**Computed elastic constant C11 and maximum zone-centre phonon frequency without LO shift of crystals of two elements**

All 12 crystals of two elements in the table were run through VASP with AM05 to obtain their elastic constant C11 and maximum zone-centre phonon frequency without LO shift.

| crystal | structure | C11 (GPa) | max. phonon at Γ, no LO shift (cm⁻¹) |
|---|---|---|---|
| BaB6 | Pm-3m | 396.4 | 1142.94 |
| WO3 | ReO3 type | 644.3 | 573.70 |
| TiN | rock salt | 644.5 | 535.63 |
| ZrN | rock salt | 592.1 | 500.54 |
| AlIr | CsCl type | 335.8 | 300.00 |
| InN | rock salt | 282.6 | 275.53 |
| ThNi2 | cubic Laves | 195.3 | 252.15 |
| PtAs | NiAs type | 195.3 | 194.81 |
| YAs | rock salt | 196.5 | 188.38 |
| In2Pd | P4/mmm | 96.3 | 174.86 |
| InGe | zinc blende | 40.3 | 165.66 |
| PbS | rock salt | 145.9 | 58.76 |

TiN has the highest elastic constant C11 of the set, 644.5 GPa, while the lowest elastic constant C11 is that of InGe, 40.3 GPa. As a rule, though with exceptions, the maximum zone-centre phonon frequency without LO shift is higher in crystals whose elastic constant C11 is higher. An exception is TiN against BaB6. Its elastic constant C11 is higher (644.5 GPa against 396.4 GPa), yet its maximum zone-centre phonon frequency without LO shift is lower (535.63 cm⁻¹ against 1142.94 cm⁻¹). The 3 crystals that contain nitrogen have a mean elastic constant C11 of 506.4 GPa, against 249.6 GPa for the rest.